Minimum direct gaps of crystals of space group R-3m

This page collects calculated minimum direct gaps for 12 crystals of space group R-3m. The calculations used HSE06@PBE in GPAW 26.7.0. The crystal structures were relaxed beforehand with PBEsol. The mean atomic mass is not a calculated result. It follows from the formula.

```
crystal   mean atomic mass (u)  minimum direct gap (eV)
Ca2BrN                   43.52                     3.75
SrPbSe2                 113.19                     2.04
BaCdC2O6                 36.98                     4.85
CaGeN2                   35.18                     2.77
RbLuSe2                 104.59                     3.57
Cs2HF                    71.46                     4.54
Cs2BrCl                  95.29                     5.77
B6O                      11.55                     2.83
K4ZnP2                   40.53                     1.76
SrHgO2                   80.05                     4.32
B                        10.81                     2.28
NaInSe2                  73.94                     2.07
```

Cs2BrCl has the largest minimum direct gap here (5.77 eV). K4ZnP2 has the smallest (1.76 eV). The table shows no clear link between mean atomic mass and minimum direct gap.